**Longitudinal speed of sound, density and maximum zone-centre phonon frequency without LO shift of crystals of space group C2/m that contain nickel, calculated values**

This brief covers 11 crystals of space group C2/m that contain nickel. Their longitudinal speed of sound, density and maximum zone-centre phonon frequency without LO shift, as listed in the table, were calculated with MEAM in LAMMPS.

| crystal | longitudinal speed of sound (km/s) | density (g/cm³) | max. phonon at Γ, no LO shift (cm⁻¹) |
|---|---|---|---|
| Fe5Ni | 5.765 | 8.0 | 274 |
| Fe2Co4Ni | 5.883 | 8.5 | 371 |
| MnFeCo2Ni4 | 5.946 | 8.5 | 310 |
| FeCo2Ni2 | 5.998 | 8.6 | 316 |
| FeNi4 | 5.785 | 8.6 | 294 |
| CoNi4 | 6.021 | 8.9 | 312 |
| CoNi6 | 5.994 | 8.9 | 291 |
| Ni2Cu3 | 5.279 | 8.9 | 258 |
| Ni3Cu4 | 5.308 | 8.9 | 270 |
| NiPd | 5.074 | 10.5 | 245 |
| Ni5Pt | 5.208 | 11.5 | 284 |

The highest maximum zone-centre phonon frequency without LO shift in the table belongs to Fe2Co4Ni (371 cm⁻¹). The lowest belongs to NiPd (245 cm⁻¹). The table shows a tendency for maximum zone-centre phonon frequency without LO shift and longitudinal speed of sound to increase together: where the maximum zone-centre phonon frequency without LO shift is higher, the longitudinal speed of sound is mostly higher. Fe2Co4Ni and CoNi4 run against this tendency. The maximum zone-centre phonon frequency without LO shift of Fe2Co4Ni is higher (371 cm⁻¹ against 312 cm⁻¹), yet its longitudinal speed of sound is lower (5.883 km/s against 6.021 km/s). Ni5Pt and Ni3Cu4 also do not follow the trend. The maximum zone-centre phonon frequency without LO shift is higher for Ni5Pt (284 cm⁻¹) than for Ni3Cu4 (270 cm⁻¹), while the longitudinal speed of sound of Ni5Pt (5.208 km/s) is lower than that of Ni3Cu4 (5.308 km/s). The 5 crystals that contain cobalt have a mean maximum zone-centre phonon frequency without LO shift of 320 cm⁻¹, compared with 271 cm⁻¹ for the rest.